**Calculated values for crystals of space group C2/m, shear modulus, Debye temperature and longitudinal speed of sound**

Using PET-OMat-S in UPET, we computed the shear modulus, Debye temperature and longitudinal speed of sound of 17 crystals of space group C2/m. The table summarizes what came out.

```
crystal     shear modulus (GPa)  elastic Debye temperature (K)  longitudinal speed of sound (km/s)
TiAl6Ni                   49.30                          491.2                                6.78
Si                        51.75                          578.2                                8.22
CrCoB8                   201.84                         1138.4                               10.98
Ag4TeSe2S3                19.11                          209.2                                3.75
SrScGa8                   20.46                          233.2                                3.82
CuAu4                     15.78                          128.2                                3.04
YSc2AlN4                 121.13                          742.2                                8.62
TiMo2SnS8                 25.23                          298.6                                4.24
V2Co3Cu3                  77.92                          447.9                                5.84
V2NiSnO8                  47.21                          464.2                                5.71
Si4C                      72.30                          692.5                                8.94
TiNb4CN4                 128.88                          624.0                                7.67
Sc4Ga3N7                 113.61                          689.5                                7.97
NbWMo2                    96.76                          375.1                                5.61
NaLiS2                    16.35                          349.6                                4.84
TaNb3P4                   56.99                          366.3                                5.74
SiGePb                    21.45                          205.7                                3.56
```

Sorting by Debye temperature and by longitudinal speed of sound gives broadly similar orders, since crystals with a higher Debye temperature tend to have a higher longitudinal speed of sound. YSc2AlN4 and Si4C go against this tendency. The Debye temperature of YSc2AlN4 (742.2 K) is higher than that of Si4C (692.5 K), yet its longitudinal speed of sound (8.62 km/s) is lower than the longitudinal speed of sound of Si4C (8.94 km/s). The highest longitudinal speed of sound in the table belongs to CrCoB8, and the lowest longitudinal speed of sound belongs to CuAu4. For the 3 crystals that contain sulfur, the mean longitudinal speed of sound comes to 4.28 km/s. For all others it comes to 6.61 km/s.